# Results on elastic constant C11, elastic constant C13, elastic constant C33 and minimum optical phonon frequency for crystals of three elements

This report covers 8 crystals of three elements. Their elastic constant C11, elastic constant C13, elastic constant C33 and minimum optical phonon frequency were obtained from EAM calculations carried out in LAMMPS and are given in the following table.

```
crystal   structure  C11 (GPa)  C13 (GPa)  C33 (GPa)  min. optical phonon at Γ (cm⁻¹)
Co3Ni3Pd         R3      276.9      107.2     295.71                            137.0
CoNi9Pt2     P4/mmm      256.0      172.6     248.09                             79.2
Ni3PdPt4       P4mm      291.0      196.7     246.24                             88.0
Fe5Co4Pd       P4/m      281.9      168.3     221.75                            102.1
FeAgPd6      P4/mmm      221.4      162.0     212.07                             94.7
Fe3Ni4Pt     P4/mmm      294.9      151.1     206.82                             66.9
Cu4Ag3Pt        R3m      190.1       83.4     191.03                             29.0
Ti2Cu2Ag        R3m      164.3       63.0     170.15                             54.2
```

On the whole, minimum optical phonon frequency and elastic constant C33 move in the same direction across the table, although individual crystals depart from this. This does not hold for Fe5Co4Pd and CoNi9Pt2. The minimum optical phonon frequency is 102.1 cm⁻¹ for Fe5Co4Pd and 79.2 cm⁻¹ for CoNi9Pt2, while the elastic constant C33 is 221.75 GPa and 248.09 GPa, so the elastic constant C33 of Fe5Co4Pd is lower.